### Table of density of states near the Fermi level and work function for films with (110) faces

Listed here are 10 films with (110) faces together with their density of states near the Fermi level and work function. All values were obtained from PBE+D3 calculations carried out in GPAW. For the relaxation of the structures, which was done first, PBEsol was used.

| crystal | crystal structure | film | DOS within 0.2 eV of the Fermi level (states/eV per atom) | work function (eV) |
|---|---|---|---|---|
| MgAu(110) | CsCl type | 13.8 Å | 0.29 | 4.116 |
| MgCdAu2(110) | – | 9 Å, Cd at the surface | 0.33 | 4.406 |
| ZnCu(110) | CsCl type | 6.2 Å | 0.38 | 4.606 |
| Al2CuAg(110) | P4mm | 7.9 Å | 0.38 | 4.316 |
| LiInCuAu(110) | F-43m | 8.8 Å | 0.38 | 3.730 |
| Li2AuSn(110) | F-43m | 6.8 Å | 0.42 | 3.808 |
| LiPb(110) | CsCl type | 14.9 Å | 0.42 | 3.559 |
| CuSn4(110) | Ccce | 11.1 Å | 0.45 | 4.031 |
| Li3Cd(110) | Fm-3m | 9.3 Å | 0.54 | 3.111 |
| SrZn2Ag(110) | P4/mmm | 9.7 Å | 0.56 | 2.967 |

Among these crystals, ZnCu(110) shows the largest work function (4.606 eV), while SrZn2Ag(110) shows the smallest (2.967 eV). Across the table, the density of states near the Fermi level is usually lower where the work function is larger. Compared with MgAu(110), ZnCu(110) has a larger work function (4.606 eV versus 4.116 eV) but a higher density of states near the Fermi level (0.38 states/eV per atom versus 0.29 states/eV per atom), contrary to the general pattern.